This table gathers calculated band gaps for 7 crystals that contain chlorine. The calculations were done in GPAW with revPBE. We took the crystal structures as relaxed beforehand with PBE. The column with the mean atomic mass needs no calculation, since the formula fixes it.

| crystal | band gap (eV) | mean atomic mass (u) |
|---|---|---|
| NaInCl4 (R-3m) | 1.7 | 46.60 |
| RbNiCl3 (P6_3/mmc) | 1.2 | 50.10 |
| CaCdPCl (P-6m2) | 0.4 | 54.73 |
| Cs2AlCuCl6 (P4/mmm) | 0.0 | 56.90 |
| InCuPCl (P-6m2) | 0.0 | 61.20 |
| Cd4P6ICl (C2) | 1.1 | 66.49 |
| InAgPCl (P-6m2) | 0.0 | 72.28 |

On the whole, the mean atomic mass goes down as the band gap goes up: where the band gap is larger, the mean atomic mass tends to be lower. Cd4P6ICl and Cs2AlCuCl6 go against this. Although Cd4P6ICl has the larger band gap of the two, 1.1 eV against 0.0 eV, its mean atomic mass is higher, 66.49 u against 56.90 u. The 4 crystals that contain phosphorus have a mean band gap of 0.4 eV, the others one of 1.0 eV.

With revPBE, calculated band gaps tend to come out smaller than the measured values.